## Band gap and effective electron mass of crystals of four elements

Tabulated are calculated band gap and effective electron mass (rSCAN, VASP) for 11 crystals of four elements. Before these calculations, each structure was relaxed with PBEsol. Unlike the other columns, the mean atomic mass is fixed by the formula alone.

| crystal | structure | band gap (eV) | electron mass (mₑ) | mean atomic mass (u) |
|---|---|---|---|---|
| Zn2CdTe2Se | I-4m2 | 1.34 | 0.106 | 96.2 |
| Ba2TaBiO6 | Pmm2 | 2.13 | 1.145 | 76.1 |
| MgCdSn2O6 | R3 | 2.34 | 0.254 | 47.0 |
| CaMgTi2O6 | Imm2 | 2.77 | 0.957 | 25.6 |
| HfTiPb2O6 | R3m | 2.89 | 1.237 | 73.7 |
| CsRbSnCl6 | F-43m | 3.06 | 0.535 | 61.1 |
| Li2TaNbO6 | R-3 | 3.29 | 0.644 | 38.4 |
| BaSrZr2O6 | Fm-3m | 3.79 | 0.501 | 50.3 |
| ScTaSi2O8 | I-4m2 | 4.18 | 1.834 | 34.2 |
| YScAl2O6 | R3 | 5.15 | 0.841 | 28.4 |
| Mg2SiGeO6 | R3 | 5.43 | 0.419 | 24.5 |

- Where the mean atomic mass is higher, the band gap is usually smaller.
- One departure: BaSrZr2O6 exceeds CaMgTi2O6 in mean atomic mass (50.3 u against 25.6 u), while its band gap of 3.79 eV is larger than the 2.77 eV of CaMgTi2O6.
- The band gap is largest for Mg2SiGeO6, at 5.43 eV, and smallest for Zn2CdTe2Se, at 1.34 eV.